The densities of states near the Fermi level below are computed values. We got them with r2SCAN+rVV10 in VASP 6.6.1, for 7 crystals of space group Cm that contain nitrogen. The structures weren't relaxed with the same method. That was done beforehand with r2SCAN. Don't count the mean atomic mass as a result. It comes from the formula alone.

```
crystal	mean atomic mass (u)	DOS within 0.2 eV of the Fermi level (states/eV per atom)
Zr2VWN4	59.16	0.39
TaVN2	64.98	0.40
TaNb2N3	68.13	0.06
TaNbN2	75.47	0.23
TiTa5N3	110.52	0.29
Ta5VN3	110.86	0.38
Ta5WN3	125.62	0.42
```

- The density of states near the Fermi level doesn't tell you much about the mean atomic mass here. They aren't related in any clear way.
- Which crystal has the highest density of states near the Fermi level? That's Ta5WN3, at 0.42 states/eV per atom. The lowest belongs to TaNb2N3, at 0.06 states/eV per atom.
- Split the table. The 3 crystals that contain vanadium have a mean density of states near the Fermi level of 0.39 states/eV per atom. The others have 0.25 states/eV per atom.